Calculated values of mean nearest-neighbour distance, longitudinal speed of sound and minimum optical phonon frequency for 10 crystals of space group C2/m follow. All runs used SevenNet-l3i5 in SevenNet.

| crystal | mean nearest-neighbour distance (Å) | longitudinal speed of sound (km/s) | min. optical phonon at Γ (cm⁻¹) |
|---|---|---|---|
| Hg4SeS3 | 2.7669 | 3.1 | -103.07 |
| Ge8Te3Se2S3 | 2.6916 | 3.6 | -99.36 |
| Fe3Co2Pd5 | 2.5995 | 5.0 | -38.28 |
| TaNbC2 | 2.2404 | 7.0 | 80.63 |
| Zn2Cd5O7 | 2.2281 | 5.0 | -113.79 |
| La2YAg3O6 | 2.1508 | 4.8 | 51.68 |
| Ti4NbN5 | 2.1207 | 9.0 | 131.23 |
| Mg4ZrSiO8 | 1.9216 | 7.9 | 108.92 |
| AlInCu2O4 | 1.9089 | 6.2 | 102.06 |
| Ge2OF5 | 1.8594 | 5.1 | -91.12 |

The highest minimum optical phonon frequency belongs to Ti4NbN5, the lowest to Zn2Cd5O7. Crystals with a higher longitudinal speed of sound mostly have a higher minimum optical phonon frequency. Zn2Cd5O7 runs against this: its longitudinal speed of sound is higher than that of Ge8Te3Se2S3 (5.0 km/s against 3.6 km/s), but its minimum optical phonon frequency is lower (-113.79 cm⁻¹ against -99.36 cm⁻¹).

Negative entries in the phonon table stand for imaginary frequencies and indicate that the structure is unstable in this form.